## Mean nearest-neighbour distance and density in a set of crystals of space group C2/m that contain selenium

The table covers 12 crystals of space group C2/m that contain selenium. Its columns give the mean nearest-neighbour distance and density, computed with SevenNet-l3i5 in SevenNet 0.13.0. Unlike the other values, the mean atomic mass is simply worked out from the formula.

| crystal | mean nearest-neighbour distance (Å) | density (g/cm³) | mean atomic mass (u) |
|---|---|---|---|
| V2CoSe4 | 2.43 | 6.7 | 68.10 |
| Ba2Bi2Se3O2 | 2.52 | 6.5 | 106.84 |
| KNaCo4Se4 | 2.53 | 5.3 | 61.37 |
| PdTeSe | 2.60 | 7.6 | 104.33 |
| Ge8Te3Se2S3 | 2.69 | 5.4 | 76.12 |
| ZnPb5Se2S4 | 2.71 | 7.1 | 115.63 |
| Mg2ZnCdSe4 | 2.74 | 5.3 | 67.79 |
| Cd5Se3S2 | 2.76 | 6.3 | 86.31 |
| Ge3Bi2Te3Se3 | 2.90 | 6.5 | 114.14 |
| Pb5SeS4 | 3.01 | 7.5 | 124.32 |
| CsRbLu2Se4 | 3.01 | 5.9 | 110.53 |
| Pb4SeS3 | 3.01 | 7.5 | 125.49 |

On the whole, a crystal with a higher mean atomic mass also has a higher density. This is a tendency, not a law. CsRbLu2Se4 is an exception. Its mean atomic mass is higher than that of V2CoSe4 (110.53 u against 68.10 u). Yet its density is lower: 5.9 g/cm³ against 6.7 g/cm³. CsRbLu2Se4 is the less dense crystal, though its atoms are heavier. That comes down to volume. Each atom occupies 30.98 Å³ in CsRbLu2Se4 and 16.97 Å³ in V2CoSe4. Mass divided by volume per atom gives the density.